Calculated Young's modulus and maximum zone-centre phonon frequency without LO shift for crystals that contain tin

Below you will find 11 crystals that contain tin. Their Young's modulus and maximum zone-centre phonon frequency without LO shift were calculated with LDA, and the unnamed code was the program used.

| crystal | structure | Young's modulus (GPa) | max. phonon at Γ, no LO shift (cm⁻¹) |
|---|---|---|---|
| CaSn2PbO6 | P4/mmm | 232.2 | 810 |
| Ca2HfSnO6 | C2/m | 231.2 | 788 |
| BaSrTiSnO6 | Pmm2 | 245.9 | 787 |
| SrSn2PbO6 | P4/mmm | 244.3 | 765 |
| Si11Sn | R3 | 141.9 | 505 |
| Si2Sn3C | I-4m2 | 107.0 | 470 |
| Si3Sn | P-4m2 | 119.0 | 459 |
| Mn3Ge2Sn | P6/mmm | 232.0 | 328 |
| CaCoNiSn2 | I-4m2 | 52.4 | 254 |
| NiAuSn8 | C222 | 71.7 | 177 |
| CePdSn | half-Heusler | 95.9 | 148 |

Among these crystals, CaSn2PbO6 has the highest maximum zone-centre phonon frequency without LO shift (810 cm⁻¹). The lowest value, 148 cm⁻¹, is found for CePdSn. As a general pattern, the maximum zone-centre phonon frequency without LO shift tends to be higher where the Young's modulus is higher. Some crystals may not follow it. Exceptions do occur, such as BaSrTiSnO6 compared with CaSn2PbO6. With 245.9 GPa against 232.2 GPa, BaSrTiSnO6 has the higher Young's modulus, but its maximum zone-centre phonon frequency without LO shift (787 cm⁻¹) is lower than that of CaSn2PbO6 (810 cm⁻¹). Another counterexample comes from SrSn2PbO6 and Ca2HfSnO6. If you look at the Young's modulus, SrSn2PbO6 has the higher value (244.3 GPa against 231.2 GPa). Now look at the maximum zone-centre phonon frequency without LO shift. Here SrSn2PbO6 has 765 cm⁻¹ and Ca2HfSnO6 has 788 cm⁻¹, so the maximum zone-centre phonon frequency without LO shift of SrSn2PbO6 is lower than that of Ca2HfSnO6. Look at CaSn2PbO6 next to Mn3Ge2Sn. Both have about the same Young's modulus (232.2 GPa against 232.0 GPa), but the maximum zone-centre phonon frequency without LO shift is 810 cm⁻¹ for CaSn2PbO6 and 328 cm⁻¹ for Mn3Ge2Sn. Here is another way to group the data. Taking only the 4 crystals that contain oxygen, the mean maximum zone-centre phonon frequency without LO shift is 788 cm⁻¹. All the others give 334 cm⁻¹.